Point defects in crystals that contain oxygen: change in volume per atom, density of states near the Fermi level and substitution energy

The following table collects calculated change in volume per atom, density of states near the Fermi level and substitution energy for 10 point defects in crystals that contain oxygen. We obtain them with HSE06 in the unnamed code.

| crystal | crystal structure | defect | change in volume (%) | DOS within 0.4 eV of the Fermi level (states/eV per atom) | substitution energy (eV) |
|---|---|---|---|---|---|
| IrO2 | P4_2/mnm | Li-doped, cell of 24 atoms | -1.05 | 0.280 | -0.32 |
| Ba2Nb5O9 | P4/mmm | La-doped, cell of 32 atoms | -0.65 | 0.136 | 0.40 |
| Sr6TaO8 | Fm-3m | Pb-doped, cell of 30 atoms | 0.15 | 0.015 | 2.18 |
| MgCu2O3 | Pmmn | C-doped, cell of 48 atoms | 0.28 | 0.198 | 6.13 |
| SrCuO2 | P4/mmm | Ga-doped, cell of 32 atoms | 0.93 | 0.125 | -2.28 |
| RuO2 | P4_2/mnm | Mo-doped, cell of 24 atoms | 1.38 | 0.256 | -2.63 |
| CaCuO2 | P4/mmm | Bi-doped, cell of 32 atoms | 1.80 | 0.128 | 4.27 |
| La2BiO2 | I4/mmm | N-doped, cell of 25 atoms | 2.02 | 0.146 | 4.29 |
| Sr2Cu3O5 | Cmmm | S-doped, cell of 40 atoms | 2.03 | 0.169 | 1.95 |
| CdO | rock salt | S-doped, cell of 32 atoms | 3.30 | 0.011 | 1.66 |

Of all entries, C-doped MgCu2O3 has the highest substitution energy, at 6.13 eV, and Mo-doped RuO2 the lowest substitution energy, at -2.63 eV. We find no clear pattern between the substitution energy and the change in volume per atom in these crystals.

The defects are neutral, and their energies refer to atoms exchanged with the pure elements.